### A table of density and shear modulus for crystals that contain oxygen

Here are 10 crystals that contain oxygen, each with its density and shear modulus as calculated with SevenNet-l3i5 in SevenNet.

```
crystal       structure  density (g/cm³)  shear modulus (GPa)
HfV3O8               Pm             3.58                   21
Zn2CuSnO4          C2/m             5.84                   28
La2TeSO2           Aem2             5.91                   28
ScInO3             C2/m             5.28                   34
Mn2SiO4          spinel             4.34                   44
AlGaCu2O4          C2/m             5.54                   62
Lu2Si2O7           C2/m             6.16                   67
VGaSi2O8          I-4m2             4.31                   73
Mg2Zn2SiGeO8       Imm2             4.72                   79
Ca2TiMnO6         Fm-3m             4.11                   90
```

The highest density belongs to Lu2Si2O7 (6.16 g/cm³), the lowest density to HfV3O8 (3.58 g/cm³). Knowing the density of a crystal in this table says little about its shear modulus.